**Data on minimum direct gaps for crystals of two elements**

The table lists the minimum direct gaps of 11 crystals of two elements, calculated with B3LYP in PySCF 2.15.1. Prior relaxation of the structures used PBE. Mean atomic masses follow from the composition and are not outputs of the calculations.

| crystal | structure | mean atomic mass (u) | minimum direct gap (eV) |
|---|---|---|---|
| LiI | rock salt | 67 | 5.749 |
| GeO2 | Fd-3m | 35 | 4.575 |
| ScN | zinc blende | 29 | 4.080 |
| Li3Sb | Fm-3m | 36 | 3.479 |
| SnO2 | Fd-3m | 50 | 3.167 |
| ScN | rock salt | 29 | 2.423 |
| CdS | wurtzite | 72 | 2.345 |
| CuCl | wurtzite | 49 | 2.006 |
| PbTe | rock salt | 167 | 1.754 |
| CdSe | wurtzite | 96 | 1.637 |
| CdTe | P3_121 | 120 | 1.036 |

Among these crystals, the minimum direct gap of LiI is largest, at 5.749 eV. That of CdTe is smallest, at 1.036 eV. A larger minimum direct gap mostly goes with a lower mean atomic mass. Compared with ScN (rock salt), LiI has a larger minimum direct gap, 5.749 eV against 2.423 eV, and nevertheless a higher mean atomic mass, 67 u against 29 u. For the 3 crystals that contain cadmium, the minimum direct gap averages 1.673 eV, compared with 3.404 eV for the rest.